## Table of minimum direct gap, effective hole mass and effective electron mass for crystals that contain cobalt

Here we collect 6 crystals that contain cobalt. For each, the minimum direct gap, effective hole mass and effective electron mass were calculated with PBE, using FLEUR. Before these calculations, the structures were relaxed with a different method, PBEsol.

| crystal | structure | minimum direct gap (eV) | hole mass (mₑ) | electron mass (mₑ) |
|---|---|---|---|---|
| ZrCoAs | half-Heusler | 1.980 | 1.193 | 2.323 |
| ZrCoSb | half-Heusler | 1.787 | 1.223 | 1.701 |
| LiCoO2 | R-3m | 1.161 | 3.927 | 1.587 |
| ZrCoBi | half-Heusler | 1.746 | 1.182 | 1.538 |
| CoAgAsCl | R3m | 0.654 | 4.283 | 0.526 |
| VCoSi | half-Heusler | 1.050 | 0.683 | 0.345 |

Crystals with a larger effective electron mass mostly have a larger minimum direct gap as well, although this is a tendency rather than a strict rule. Not every pair follows this. Although LiCoO2 has a larger effective electron mass than ZrCoBi (1.587 mₑ against 1.538 mₑ), its minimum direct gap is smaller (1.161 eV against 1.746 eV). ZrCoAs has the largest minimum direct gap of the table, 1.980 eV. At the other end is CoAgAsCl, with 0.654 eV.